**Comparison of films that contain vanadium by calculated density of states near the Fermi level, surface energy and work function**

Calculations with PBEsol in Quantum ESPRESSO were carried out for 12 films that contain vanadium. The resulting density of states near the Fermi level, surface energy and work function are summarized in the table.

| crystal | crystal structure | film | DOS within 0.2 eV of the Fermi level (states/eV per atom) | surface energy (J/m²) | work function (eV) |
|---|---|---|---|---|---|
| VGaSb(0001) | P3_112 | 4.6 Å | 0.57 | 0.91 | 4.263 |
| V5S4(110) | I4/m | 18.8 Å | 0.79 | 1.08 | 3.645 |
| ScVGe4(110) | F222 | 4.3 Å | 0.63 | 1.13 | 4.165 |
| MgSc2V2Cd(100) | Cmmm | 3.8 Å | 1.53 | 1.26 | 3.223 |
| VC(001) | rock salt | 10.3 Å | 0.55 | 1.54 | 4.341 |
| VNi2(110) | Immm | 6.1 Å | 0.96 | 2.58 | 4.968 |
| Ta2VN3(10-11) | P-62m | 7.2 Å | 0.50 | 2.69 | 3.950 |
| VIr3(111) | Cu3Au type | 4.4 Å | 1.26 | 2.78 | 5.141 |
| Ti2VCN2(11-20) | P3m1 | 7.4 Å | 0.51 | 3.09 | 3.538 |
| V2AlC(11-20) | P6_3/mmc | 7.2 Å | 0.74 | 3.18 | 3.852 |
| TaVN2(100) | Imm2 | 7.1 Å | 0.68 | 3.44 | 4.327 |
| TiTa2VC4(010) | C2/m | 4.6 Å | 0.58 | 3.81 | 4.130 |

The density of states near the Fermi level and the surface energy do not appear to be related in any systematic way here. Values of the density of states near the Fermi level range from 0.50 states/eV per atom for Ta2VN3(10-11) to 1.53 states/eV per atom for MgSc2V2Cd(100).